The change in volume per atom, distance to the site's neighbours and substitution energy shown here for 7 magnesium-doped crystals that contain silicon were obtained by calculation, with PBE as the method and the unnamed code as the program.

| crystal | crystal structure | defect | change in volume (%) | mean distance to neighbours (Å) | substitution energy (eV) |
|---|---|---|---|---|---|
| Si2GeSn | R3m | Mg-doped, cell of 28 atoms | -1.6 | 2.5623 | 0.441 |
| Si9C | I-4m2 | Mg-doped, cell of 50 atoms | -0.1 | 2.4987 | -0.054 |
| Ti3TaSi4 | Pmmm | Mg-doped, cell of 32 atoms | 0.4 | 2.8420 | 1.670 |
| Ti3Co2NiSi3 | Amm2 | Mg-doped, cell of 36 atoms | 0.5 | 2.8542 | 1.597 |
| ZrTi3Si4 | Pm | Mg-doped, cell of 32 atoms | 1.1 | 2.7036 | 2.257 |
| AlCuSiSe4 | Ama2 | Mg-doped, cell of 42 atoms | 1.8 | 2.5720 | -1.855 |
| Si5Sn | P3m1 | Mg-doped, cell of 24 atoms | 2.1 | 2.6347 | 1.277 |

The distance to the site's neighbours and the substitution energy tend to move together. A larger distance to the site's neighbours usually comes with a higher substitution energy, but not in every case. The tendency does not always hold. For Mg-doped Ti3Co2NiSi3 the distance to the site's neighbours is 2.8542 Å, for Mg-doped ZrTi3Si4 it is 2.7036 Å. The substitution energy of Mg-doped Ti3Co2NiSi3 is 1.597 eV, which is lower than the 2.257 eV of Mg-doped ZrTi3Si4. The defects carry no charge, and the energies assume that atoms are exchanged with the pure elements.